Table of change in volume per atom and substitution energy for germanium-doped crystals

For 14 germanium-doped crystals, the change in volume per atom and substitution energy were calculated with PBEsol using Quantum ESPRESSO 7.5, and the results are collected in the table below.

<table>
<tr><th>crystal</th><th>crystal structure</th><th>defect</th><th>change in volume (%)</th><th>substitution energy (eV)</th></tr>
<tr><td>GaIn2P3</td><td>P3m1</td><td>Ge-doped, cell of 24 atoms</td><td>-0.84</td><td>0.9</td></tr>
<tr><td>Ti3Al</td><td>P6_3/mmc</td><td>Ge-doped, cell of 24 atoms</td><td>-0.74</td><td>-0.8</td></tr>
<tr><td>Ga4AsP3</td><td>P-43m</td><td>Ge-doped, cell of 32 atoms</td><td>-0.11</td><td>1.3</td></tr>
<tr><td>AlPtMo6</td><td>Pm-3</td><td>Ge-doped, cell of 32 atoms</td><td>-0.08</td><td>0.1</td></tr>
<tr><td>Be2AlGaIr4</td><td>R-3m</td><td>Ge-doped, cell of 32 atoms</td><td>0.21</td><td>0.9</td></tr>
<tr><td>Ti5Si3</td><td>P6_3/mcm</td><td>Ge-doped, cell of 32 atoms</td><td>0.34</td><td>0.2</td></tr>
<tr><td>Ba3SrSi8</td><td>R32</td><td>Ge-doped, cell of 24 atoms</td><td>0.57</td><td>-0.1</td></tr>
<tr><td>SrZn2P2</td><td>P-3m1</td><td>Ge-doped, cell of 30 atoms</td><td>0.75</td><td>1.6</td></tr>
<tr><td>Ga3InO6</td><td>R3</td><td>Ge-doped, cell of 40 atoms</td><td>1.10</td><td>1.9</td></tr>
<tr><td>InGaZnO4</td><td>R3m</td><td>Ge-doped, cell of 28 atoms</td><td>1.16</td><td>1.5</td></tr>
<tr><td>Y2PCl3</td><td>P4/mmm</td><td>Ge-doped, cell of 24 atoms</td><td>1.35</td><td>1.3</td></tr>
<tr><td>CaCuP</td><td>P6_3/mmc</td><td>Ge-doped, cell of 24 atoms</td><td>1.52</td><td>1.3</td></tr>
<tr><td>SiB3</td><td>Imma</td><td>Ge-doped, cell of 32 atoms</td><td>3.23</td><td>3.0</td></tr>
<tr><td>TiTa2C3</td><td>P-3m1</td><td>Ge-doped, cell of 24 atoms</td><td>5.00</td><td>4.3</td></tr>
</table>

Sorting the table by substitution energy shows the change in volume per atom generally increasing as well, with some exceptions. Ge-doped Ga4AsP3 and Ge-doped Ba3SrSi8 go against this tendency. Ge-doped Ga4AsP3 has the higher substitution energy (1.3 eV against -0.1 eV), yet its change in volume per atom is smaller (-0.11 % against 0.57 %). Ge-doped SrZn2P2 and Ge-doped Y2PCl3 provide a further counter-example. The substitution energy is higher for Ge-doped SrZn2P2 than for Ge-doped Y2PCl3, at 1.6 eV and 1.3 eV respectively, whereas the change in volume per atom of Ge-doped SrZn2P2 (0.75 %) is smaller than that of Ge-doped Y2PCl3 (1.35 %).